**The volume per atom and density of crystals that contain cobalt**

For 8 crystals that contain cobalt, the volume per atom and density were calculated with EAM using LAMMPS, and the results are collected in the following table. Unlike the other columns, the mean atomic mass does not come from the calculations. It is fixed by the formula of each crystal.

```
crystal           volume per atom (Å³)  density (g/cm³)  mean atomic mass (u)
CoAu4 (I4/m)                     15.79           17.811                169.36
CoPt2 (I4/mmm)                   13.60           18.277                149.70
FeCoPd2 (Cmmm)                   13.23           10.281                 81.90
CoCu3 (Cmmm)                     11.64            8.898                 62.39
Co4Ni3Cu5 (Pmm2)                 11.43            8.833                 60.80
Fe2Co3Ni2 (I4mm)                 11.22            8.584                 57.98
Fe3Co2Ni3 (Pm)                   11.21            8.548                 57.69
Fe2CoNi (Imm2)                   11.27            8.444                 57.33
```

At 18.277 g/cm³, the density of CoPt2 is highest among these crystals, and at 8.444 g/cm³, that of Fe2CoNi is lowest. On the whole, the mean atomic mass follows the density, with crystals of higher density mostly showing a higher mean atomic mass. A counterexample is provided by CoPt2, whose density of 18.277 g/cm³ is higher than the 17.811 g/cm³ of CoAu4, while its mean atomic mass of 149.70 u is lower than that of CoAu4, which is 169.36 u.